The table holds calculated distance to the site's neighbours and gap between filled and empty levels. It covers 16 fluorine-doped crystals. The method is HSE06, and the program is the unnamed code.

```
crystal,crystal structure,defect,mean distance to neighbours (Å),gap between filled and empty levels (eV)
SrTiO3,I4/mcm,"F-doped, cell of 40 atoms",2.111,0.000
Zn2BiSbO6,R-3,"F-doped, cell of 30 atoms",2.246,0.000
KNbO3,Amm2,"F-doped, cell of 40 atoms",2.236,0.000
Ba2LaTaO6,R-3,"F-doped, cell of 30 atoms",2.287,0.000
Hf3N4,I-43d,"F-doped, cell of 28 atoms",2.551,0.000
BaSi2,Pnma,"F-doped, cell of 24 atoms",2.574,0.582
Ta2VO6,P4_2/mnm,"F-doped, cell of 36 atoms",2.195,0.921
Ba2LaRuO6,P-1,"F-doped, cell of 40 atoms",2.153,1.081
NiMoO4,P2/c,"F-doped, cell of 24 atoms",2.088,1.263
SrRuTeO6,P312,"F-doped, cell of 27 atoms",2.198,1.414
InAgSe2O8,C2/m,"F-doped, cell of 48 atoms",1.938,1.560
CrIn2TeO8,Cmmm,"F-doped, cell of 24 atoms",2.004,2.026
Mg2V2O7,C2/m,"F-doped, cell of 33 atoms",1.954,2.556
CuPN2,I-42d,"F-doped, cell of 32 atoms",1.913,2.809
ZnGeN2,Pna2_1,"F-doped, cell of 32 atoms",2.217,3.091
MgSiN2,Pna2_1,"F-doped, cell of 32 atoms",1.874,3.901
```

Where the gap between filled and empty levels is larger, the distance to the site's neighbours is usually smaller. F-doped ZnGeN2 and F-doped NiMoO4 are one exception to this. The gap between filled and empty levels of F-doped ZnGeN2 is larger (3.091 eV against 1.263 eV). Its distance to the site's neighbours is larger (2.217 Å against 2.088 Å). For the 4 crystals that contain nitrogen, the gap between filled and empty levels averages 2.450 eV. For all others it averages 0.950 eV.